**Crystals that contain tellurium: formation energy, volume per atom and density**

Below are the formation energy, volume per atom and density of 12 crystals that contain tellurium. All values come from calculations with PBE+D3(BJ) in GPAW 26.7.0.

```
crystal	formation energy (eV/atom)	volume per atom (Å³)	density (g/cm³)
PtTe (NiAs type)	-0.2107	21.4	12.53
NbReTe2Se2 (P3m1)	-0.3155	22.2	8.64
W2Te3Se (P-3m1)	-0.1830	23.0	10.00
As4Te3S3 (P2/m)	-0.0683	23.3	5.55
GaAuTe2 (P4/nmm)	-0.1681	23.8	9.11
GaTe (rock salt)	-0.2597	24.5	6.69
Hf2TeSe2S (Cm)	-1.2865	25.1	7.45
Bi4TeSe2S3 (Cm)	-0.3712	27.6	7.32
Bi6TeSe5 (P3m1)	-0.3065	29.8	8.26
Bi2Sb4Te6Se3 (C2/m)	-0.2244	30.2	6.99
SnTe (R-3m)	-0.2429	31.9	6.41
ZnHg2Te3 (P3m1)	-0.1857	32.6	7.21
```

No clear link between the formation energy and the volume per atom appears among these crystals. The formation energy ranges from -1.2865 eV/atom for Hf2TeSe2S to -0.0683 eV/atom for As4Te3S3. Of the entries, 3 contain sulfur, and their mean formation energy is -0.5753 eV/atom, compared with -0.2329 eV/atom for the remaining crystals.

Some of these crystals exist only on paper, and calculations like these do not tell whether all of them can be made.